**Table of work function and surface energy for films that contain lead**

The table lists the work function and surface energy of 16 films that contain lead, as calculated with PBEsol in VASP.

```
crystal          crystal structure    film  work function (eV)  surface energy (J/m²)
MoPb2(0001)                 P6_422  10.1 Å                3.73                    0.2
Tl2SnPbTe4(100)               C2/m  14.8 Å                4.16                    0.3
HgSnPb2(010)                    Cm   5.1 Å                4.11                    0.4
SnPb(100)                     Pmma   9.5 Å                4.08                    0.5
BaHgPb(001)                   C2/m  12.2 Å                2.83                    0.5
SnPb3(0001)               P6_3/mmc   8.5 Å                3.96                    0.5
BaPb(001)                     Cmcm  12.0 Å                2.96                    0.5
Sn2PbSe3(11-20)              P-3m1   6.4 Å                4.14                    0.5
SnPb4Se5(010)                 R-3m   6.4 Å                4.14                    0.5
SiSn2Pb(11-20)                 R3m   4.5 Å                4.30                    0.5
SrCuPbO3(100)                 Imm2   7.0 Å                2.63                    0.6
Pb3Se2S(100)                  Immm   6.4 Å                4.41                    0.6
PtPb4(001)                    Ccce   6.7 Å                3.83                    0.6
PbO2(110)                   rutile  14.1 Å                7.45                    0.7
Si3Ge3PbC(010)                  Cm   7.7 Å                3.88                    0.8
RuPb2(100)                  rutile   6.7 Å                4.05                    0.9
```

Among the crystals listed, PbO2(110) has the largest work function, at 7.45 eV, and SrCuPbO3(100) the smallest, at 2.63 eV. No consistent connection is found here between work function and surface energy.